In the table that follows, each of 6 crystals of three elements is listed with its effective electron mass, band gap and effective hole mass, as calculated in SIESTA 5.4.2 with vdW-DF2. We start from structures that had already been relaxed with PBE.

```
crystal               electron mass (mₑ)  band gap (eV)  hole mass (mₑ)
Na3ICl2 (P-3m1)                    0.369            2.9             0.8
MgZn3O4 (P-43m)                    0.224            1.6             0.7
CrInO3 (R3c)                       0.411            1.2             3.0
VCoSi (half-Heusler)               0.343            0.6             0.6
Sc5GaN6 (C2/m)                     0.270            0.4             0.4
Zn3CdO4 (Amm2)                     0.088            0.4             0.3
```

Broadly speaking, the crystals with a larger effective hole mass are also those with a larger band gap, though the link is a tendency rather than a rule. CrInO3 and Na3ICl2 go against this tendency. CrInO3 has the larger effective hole mass (3.0 mₑ against 0.8 mₑ), yet its band gap is smaller: 1.2 eV against 2.9 eV.